# Films with (11-20) faces: electron affinity, ionisation energy and minimum direct gap

We collect here the electron affinity, ionisation energy and minimum direct gap of 11 films with (11-20) faces. optB88-vdW calculations in CP2K provide every value. We take the geometries from an earlier relaxation with PBE.

| crystal | crystal structure | film | electron affinity (eV) | ionisation energy (eV) | minimum direct gap (eV) |
|---|---|---|---|---|---|
| Ge4SnC(11-20) | P3m1 | 7.8 Å | 4.4 | 4.6 | 0.234 |
| Al3As2P(11-20) | P3m1 | 8.0 Å | 4.4 | 5.7 | 1.525 |
| Al3Ga2SbAs4(11-20) | R3m | 6.2 Å | 4.9 | 5.2 | 0.310 |
| B2PN(11-20) | R3m | 5.8 Å | 4.3 | 5.6 | 1.297 |
| HfAlN2F(11-20) | P-6m2 | 8.3 Å | 3.8 | 4.2 | 0.469 |
| SiGe3(11-20) | P3m1 | 6.0 Å, H-capped | 3.3 | 5.3 | 2.272 |
| Ge2SnTeSe2(11-20) | P3m1 | 6.2 Å | 4.4 | 5.1 | 0.979 |
| Cd2TeSe(11-20) | P3m1 | 6.8 Å | 4.1 | 5.8 | 1.630 |
| AlGaB2N4(11-20) | P3m1 | 5.8 Å | 3.4 | 5.4 | 2.010 |
| AlGa4As5(11-20) | R3m | 4.1 Å | 3.7 | 5.3 | 1.846 |
| Ga2PN(11-20) | R3m | 5.3 Å | 4.8 | 5.4 | 0.866 |

SiGe3(11-20) has the largest minimum direct gap in the table, 2.272 eV, and Ge4SnC(11-20) the smallest, 0.234 eV. The table shows a tendency for the minimum direct gap to decrease as the electron affinity increases. Compare Al3As2P(11-20) with HfAlN2F(11-20): the electron affinity of Al3As2P(11-20), 4.4 eV, exceeds that of HfAlN2F(11-20), 3.8 eV, yet the minimum direct gap of Al3As2P(11-20), 1.525 eV, is larger than the 0.469 eV of HfAlN2F(11-20).